We calculated the minimum optical phonon frequency and formation energy of 8 crystals that contain carbon with MACE-MPA-0, using MACE. The results are listed below. No calculation is needed for the mean atomic mass, since the formula determines it.

| crystal | mean atomic mass (u) | min. optical phonon at Γ (cm⁻¹) | formation energy (eV/atom) |
|---|---|---|---|
| Zr7C3N4 (C2/m) | 52 | 125.86 | -1.43 |
| Hf2NbCN2 (I4mm) | 82 | 100.75 | -1.34 |
| Mg2Co3Ni3C2 (Pmmm) | 43 | 88.75 | -0.11 |
| SrYCo4C4 (F222) | 46 | 77.93 | -0.10 |
| Ta2Nb2C3 (R3m) | 83 | 69.05 | -0.56 |
| Ti4Cr4CN7 (Amm2) | 32 | 48.26 | -1.00 |
| Mg2Ag2CO (R3m) | 49 | -117.18 | -0.09 |
| Ge3Sn7C2 (P3m1) | 89 | -211.59 | 0.46 |

Zr7C3N4 has the highest minimum optical phonon frequency in the table, 125.86 cm⁻¹, and Ge3Sn7C2 has the lowest minimum optical phonon frequency, -211.59 cm⁻¹. Compared pair by pair, the crystal whose minimum optical phonon frequency is higher usually has the lower formation energy. Mg2Co3Ni3C2 and Ti4Cr4CN7 run counter to this tendency. The minimum optical phonon frequency of Mg2Co3Ni3C2 (88.75 cm⁻¹) exceeds that of Ti4Cr4CN7 (48.26 cm⁻¹), whereas the formation energy of Mg2Co3Ni3C2 (-0.11 eV/atom) is higher than that of Ti4Cr4CN7 (-1.00 eV/atom). Averaged over the 3 crystals that contain nitrogen, the minimum optical phonon frequency is 91.62 cm⁻¹. For the rest it is -18.61 cm⁻¹. The table lists imaginary phonon frequencies as negative numbers. Where one appears, the structure is not stable in this form.